**A table of lattice parameter a, formation energy and band gap for crystals of space group I-42m that contain sulfur**

For 7 crystals of space group I-42m that contain sulfur, the lattice parameter a, formation energy and band gap were computed with PBEsol. The program used was VASP. The table summarises the results.

```
crystal     a (Å)  formation energy (eV/atom)  band gap (eV)
ZnAu2SnS4  5.5369                     -0.2407          0.000
Cu2HgSbS4  5.5587                     -0.1854          0.000
CdAu2SnS4  5.7564                     -0.2088          0.000
TiAu4S4    5.7962                     -0.2644          0.000
TiAg4S4    5.8996                     -0.4778          1.217
Zn4TeSe2S  5.6795                     -0.6185          1.290
TiCu4S4    5.3584                     -0.6511          1.412
```

The formation energy ranges from -0.6511 eV/atom for TiCu4S4 to -0.1854 eV/atom for Cu2HgSbS4. When we compare band gap and formation energy, we find that they tend to move in opposite directions: a larger band gap mostly goes with a lower formation energy. The series TiCu4S4 -0.6511 eV/atom, TiAg4S4 -0.4778 eV/atom, TiAu4S4 -0.2644 eV/atom is instructive. Only one element changes, moving down a group of the periodic table, and the formation energy rises at every step.